## Status of the mean nearest-neighbour distance, density and band gap calculations for crystals of space group Pa-3

In this round I calculated mean nearest-neighbour distance, density and band gap for 10 crystals of space group Pa-3 using the unnamed plane-wave code with r2SCAN+D3(BJ), and I list the values here.

```json
[
  {"crystal": "N", "mean nearest-neighbour distance (Å)": 1.093, "density (g/cm³)": 1.09, "band gap (eV)": 8.1},
  {"crystal": "GeN2", "mean nearest-neighbour distance (Å)": 1.635, "density (g/cm³)": 6.59, "band gap (eV)": 3.1},
  {"crystal": "Te2C", "mean nearest-neighbour distance (Å)": 1.904, "density (g/cm³)": 4.10, "band gap (eV)": 1.4},
  {"crystal": "RuS2", "mean nearest-neighbour distance (Å)": 2.235, "density (g/cm³)": 6.22, "band gap (eV)": 0.9},
  {"crystal": "HfS2", "mean nearest-neighbour distance (Å)": 2.559, "density (g/cm³)": 6.58, "band gap (eV)": 0.8},
  {"crystal": "PtS2", "mean nearest-neighbour distance (Å)": 2.395, "density (g/cm³)": 8.65, "band gap (eV)": 0.0},
  {"crystal": "SiSe2", "mean nearest-neighbour distance (Å)": 2.506, "density (g/cm³)": 5.38, "band gap (eV)": 0.0},
  {"crystal": "ZrTe2", "mean nearest-neighbour distance (Å)": 2.921, "density (g/cm³)": 6.37, "band gap (eV)": 0.0},
  {"crystal": "LaTe2", "mean nearest-neighbour distance (Å)": 3.223, "density (g/cm³)": 5.62, "band gap (eV)": 0.0},
  {"crystal": "IrO2", "mean nearest-neighbour distance (Å)": 1.993, "density (g/cm³)": 12.89, "band gap (eV)": 0.0}
]
```

Among these results, N has the smallest mean nearest-neighbour distance (1.093 Å) and LaTe2 the largest mean nearest-neighbour distance (3.223 Å). Broadly, a crystal with a larger band gap has a smaller mean nearest-neighbour distance in these results. The trend fails for HfS2 and IrO2. HfS2 leads in band gap, 0.8 eV to 0.0 eV, and yet its mean nearest-neighbour distance of 2.559 Å is larger than the 1.993 Å of IrO2.